**Crystals of space group Pnma: density and mean nearest-neighbour distance**

Below are 16 crystals of space group Pnma. Their density and mean nearest-neighbour distance were calculated with PET-MAD-S 1.6. The program was UPET. The column with the mean atomic mass needs no calculation. The formula determines it.

<table>
<tr><th>crystal</th><th>density (g/cm³)</th><th>mean nearest-neighbour distance (Å)</th><th>mean atomic mass (u)</th></tr>
<tr><td>CaHfTe3</td><td>6.44</td><td>2.93</td><td>120.3</td></tr>
<tr><td>TlAgSe</td><td>8.66</td><td>2.85</td><td>130.4</td></tr>
<tr><td>YNi</td><td>6.12</td><td>2.69</td><td>73.8</td></tr>
<tr><td>HfNiGe</td><td>11.34</td><td>2.50</td><td>103.3</td></tr>
<tr><td>AgSbS2</td><td>5.07</td><td>2.50</td><td>73.4</td></tr>
<tr><td>RhGe</td><td>9.54</td><td>2.46</td><td>87.8</td></tr>
<tr><td>AlNi</td><td>6.00</td><td>2.44</td><td>42.8</td></tr>
<tr><td>LaInO3</td><td>7.14</td><td>2.21</td><td>60.3</td></tr>
<tr><td>SrZnO2</td><td>5.60</td><td>2.11</td><td>46.2</td></tr>
<tr><td>NaMgF3</td><td>3.12</td><td>2.04</td><td>20.9</td></tr>
<tr><td>CaTiO3</td><td>4.06</td><td>2.03</td><td>27.2</td></tr>
<tr><td>Ba2SiO4</td><td>5.43</td><td>1.93</td><td>52.4</td></tr>
<tr><td>Ni3C</td><td>8.63</td><td>1.92</td><td>47.0</td></tr>
<tr><td>WSbO5</td><td>5.52</td><td>1.91</td><td>55.1</td></tr>
<tr><td>Mg2SiO4</td><td>3.23</td><td>1.75</td><td>20.1</td></tr>
<tr><td>PbCO3</td><td>6.54</td><td>1.55</td><td>53.4</td></tr>
</table>

As a rule, a higher mean atomic mass goes with a larger mean nearest-neighbour distance in this table. Not every pair follows the trend. For PbCO3, the mean atomic mass is 53.4 u and the mean nearest-neighbour distance is 1.55 Å. For NaMgF3, they are 20.9 u and 2.04 Å. So PbCO3 has the higher mean atomic mass but the smaller mean nearest-neighbour distance. WSbO5 and AlNi are another exception. WSbO5 has the higher mean atomic mass, with 55.1 u against 42.8 u. Yet its mean nearest-neighbour distance of 1.91 Å is smaller than that of AlNi, which is 2.44 Å. The mean nearest-neighbour distance ranges from 1.55 Å for PbCO3 to 2.93 Å for CaHfTe3.